Computed band gaps for crystals that contain niobium

The band gaps in this table rest on calculations with G0W0@PBEsol in VASP and cover 11 crystals that contain niobium. A separate method, PBEsol, supplies the relaxed crystal structures used here. The mean atomic mass listed here derives from the formula and needs no calculation.

| crystal | mean atomic mass (u) | band gap (eV) |
|---|---|---|
| NbSbO4 (Cmmm) | 46.4 | 0.86 |
| Nb2Co2SnPb (P-4m2) | 104.9 | 0.91 |
| NaNbSO2 (P4/mmm) | 36.0 | 1.60 |
| Nb2O5 (I4/mmm) | 38.0 | 2.30 |
| KNbO3 (P4mm) | 36.0 | 2.86 |
| KNbO3 (Amm2) | 36.0 | 3.33 |
| HfNbNO3 (P2_1) | 55.6 | 3.69 |
| Ba2ScNbO6 (Fm-3m) | 50.9 | 4.28 |
| Ba2YNbO6 (Fm-3m) | 55.2 | 4.57 |
| LiNbO3 (R3c) | 29.6 | 5.09 |
| Li2TaNbO6 (C2) | 38.4 | 5.63 |

The table reveals no clear link between the mean atomic mass and the band gap. Nb2O5 and Li2TaNbO6 have nearly the same mean atomic mass (38.0 u and 38.4 u) but clearly different band gaps (2.30 eV and 5.63 eV).